Calculations with PET-MAD-S 1.6 in UPET 0.3.1 gave the mean nearest-neighbour distance, density and formation energy listed here for 10 crystals that contain sulfur.

```
crystal             mean nearest-neighbour distance (Å)  density (g/cm³)  formation energy (eV/atom)
BePb4Se4S (I4mm)                                   2.59             7.09                      −0.544
Zn2SeS (R-3m)                                      2.58             5.75                      −0.615
Cd10Te8SeS (Pm)                                    2.76             5.59                      −0.604
AgGaS2 (R3m)                                       2.44             5.28                      −0.487
PbAs2S4 (Pnma)                                     2.39             4.82                      −0.300
MgPbS2 (P3m1)                                      2.55             4.34                      −1.030
AlGaAg2S4 (Ama2)                                   2.31             4.24                      −0.691
TiS2 (Pca2_1)                                      2.37             3.57                      −1.322
LaSc2S4Br (P4/mmm)                                 2.59             3.05                      −2.163
AlGaS3 (Cc)                                        2.23             2.93                      −1.059
```

The formation energy and the density tend to rise together: a higher formation energy usually goes with a higher density. Compare PbAs2S4 and Zn2SeS: the formation energy is −0.300 eV/atom for PbAs2S4 and −0.615 eV/atom for Zn2SeS, while the density is 4.82 g/cm³ and 5.75 g/cm³. So the crystal with the higher formation energy here has the lower density. The highest formation energy in the table belongs to PbAs2S4, at −0.300 eV/atom, and the lowest to LaSc2S4Br, at −2.163 eV/atom.

Some of these crystals exist only on paper. Calculations like these do not show whether they can be made.